### Density, mean nearest-neighbour distance and Fermi velocity in a set of elemental crystals

The table below lists the density, mean nearest-neighbour distance and Fermi velocity of 6 elemental crystals, all of which were calculated with PBE+D3(BJ) in GPAW.

```
crystal  structure  density (g/cm³)  mean nearest-neighbour distance (Å)  mean Fermi velocity (×10⁵ m/s)
S             R-3m              3.2                                2.543                            15.0
As           Pm-3m              6.4                                2.689                            16.0
Al        P6_3/mmc              2.8                                2.812                            13.1
Au             bcc             18.7                                2.834                            14.2
Sn        I4_1/amd              7.3                                3.025                            12.9
Sb             fcc              7.8                                3.323                            14.1
```

Crystals with a higher Fermi velocity tend to have a smaller mean nearest-neighbour distance, although this is a general tendency and not a strict rule. Not all crystals fit this pattern, as the case of As and S shows: the Fermi velocity of As is higher (16.0 ×10⁵ m/s against 15.0 ×10⁵ m/s), while its mean nearest-neighbour distance is larger (2.689 Å against 2.543 Å). The two ends of the range of Fermi velocity are As, with the highest Fermi velocity of 16.0 ×10⁵ m/s, and Sn, with the lowest Fermi velocity of 12.9 ×10⁵ m/s.